Point defects in crystals that contain oxygen: gap between filled and empty levels and defect formation energy

The gap between filled and empty levels and defect formation energy given here for 11 point defects in crystals that contain oxygen are results of r2SCAN calculations carried out with VASP 6.6.1.

| crystal | crystal structure | defect | gap between filled and empty levels (eV) | defect formation energy (eV) |
|---|---|---|---|---|
| SiGeO4 | I4_1md | Si-on-Ge antisite, cell of 48 atoms | 4.02 | -3.166 |
| LaBi2ClO4 | P4/mmm | La-on-Bi antisite, cell of 32 atoms | 2.20 | -6.164 |
| MgZn2O3 | P6_3mc | Zn-on-Mg antisite, cell of 48 atoms | 1.81 | 2.519 |
| K2CO3 | C2/c | Cu interstitial, cell of 37 atoms | 1.05 | 4.155 |
| CrPb2O5 | C2/m | H interstitial, cell of 33 atoms | 0.65 | -0.012 |
| BSbO4 | I-4 | Li interstitial, cell of 25 atoms | 0.51 | -2.757 |
| Na2Sb4O11 | R-3c | Na vacancy, cell of 33 atoms | 0.02 | 5.755 |
| Mg4ZnO5 | R-3m | Mg vacancy (site 1 of 2), cell of 39 atoms | 0.00 | 8.424 |
| Al2O3 | R-3 | Al vacancy (site 1 of 3), cell of 39 atoms | 0.00 | 13.276 |
| Na2Cu2TeO6 | C2/m | Cu vacancy, cell of 32 atoms | 0.00 | 2.639 |
| LuAsO4 | I4_1/amd | Lu vacancy, cell of 47 atoms | 0.00 | 17.398 |

The defect formation energy mostly decreases as the gap between filled and empty levels increases. This does not hold for the Zn-on-Mg antisite in MgZn2O3 and the Li interstitial in BSbO4. The gap between filled and empty levels of the Zn-on-Mg antisite in MgZn2O3 is larger, 1.81 eV against 0.51 eV, while its defect formation energy is higher, 2.519 eV against -2.757 eV. The Na vacancy in Na2Sb4O11 and the Cu vacancy in Na2Cu2TeO6 also run counter to the tendency, since for the Na vacancy in Na2Sb4O11 a larger gap between filled and empty levels (0.02 eV vs. 0.00 eV for the Cu vacancy in Na2Cu2TeO6) is accompanied by a higher defect formation energy (5.755 eV vs. 2.639 eV for the Cu vacancy in Na2Cu2TeO6).

Only neutral defects are considered, and the pure elements serve as the source and sink of the exchanged atoms.